### Crystals of four elements: calculated minimum direct gaps

We compute the minimum direct gaps of 9 crystals of four elements with HSE03, using the unnamed code, and collect the results in the table below. The crystal structures come from a prior relaxation with r2SCAN. The mean atomic mass does not come from the calculations but follows directly from the formula. Such calculations cannot tell whether each crystal is accessible in practice. Some of the structures exist only on paper.

```
crystal      structure  minimum direct gap (eV)  mean atomic mass (u)
AlGaSb4N6           Cm                      1.8                    56
Zn2Pb3Te4Se       C2/m                      0.7                   134
La2Mn2Se2O3     I4/mmm                      2.8                    66
HfTiSn2O6         I4mm                      3.2                    56
Cu2HgGeS4        I-42m                      0.9                    66
BaZrAl2O6          R32                      4.3                    38
LaMnPO          P4/nmm                      1.7                    60
Sr2NbAlO6       P4/mmm                      2.2                    39
Sr2TaGaO6         I4/m                      5.4                    52
```

The mean atomic mass and the minimum direct gap run in opposite directions: where the mean atomic mass is higher, the minimum direct gap is usually smaller. The trend does not hold for La2Mn2Se2O3 and AlGaSb4N6. Although the mean atomic mass of La2Mn2Se2O3 is higher (66 u against 56 u), its minimum direct gap is larger (2.8 eV against 1.8 eV). HfTiSn2O6 and Sr2NbAlO6 form another exception. HfTiSn2O6 has the higher mean atomic mass (56 u versus 39 u), yet its minimum direct gap is larger (3.2 eV versus 2.2 eV).